For 6 crystals of space group P312, the density, maximum zone-centre phonon frequency without LO shift and minimum optical phonon frequency below were calculated with HSE06 in the unnamed code.

| crystal | density (g/cm³) | max. phonon at Γ, no LO shift (cm⁻¹) | min. optical phonon at Γ (cm⁻¹) |
|---|---|---|---|
| NbAl10W | 4.847 | 399.9 | 130.4 |
| TiAl10W | 4.447 | 391.2 | 130.0 |
| SrMnTeO6 | 5.042 | 721.9 | 123.9 |
| SrBiAsO6 | 6.100 | 683.0 | 119.3 |
| TaAl10W | 5.632 | 401.1 | 117.1 |
| SrMoTeO6 | 5.082 | 727.4 | −256.2 |

SrMoTeO6 has the highest maximum zone-centre phonon frequency without LO shift in the table (727.4 cm⁻¹), and TiAl10W has the lowest (391.2 cm⁻¹). As a rule, a higher minimum optical phonon frequency goes with a lower maximum zone-centre phonon frequency without LO shift in this table. One exception: SrMnTeO6 has a higher minimum optical phonon frequency than TaAl10W (123.9 cm⁻¹ against 117.1 cm⁻¹), while its maximum zone-centre phonon frequency without LO shift is higher (721.9 cm⁻¹ against 401.1 cm⁻¹). Where the table shows a negative phonon frequency, the mode is imaginary and the structure is not stable in this form. Calculations of this kind do not show whether all of these crystals can be made, and some exist only on paper.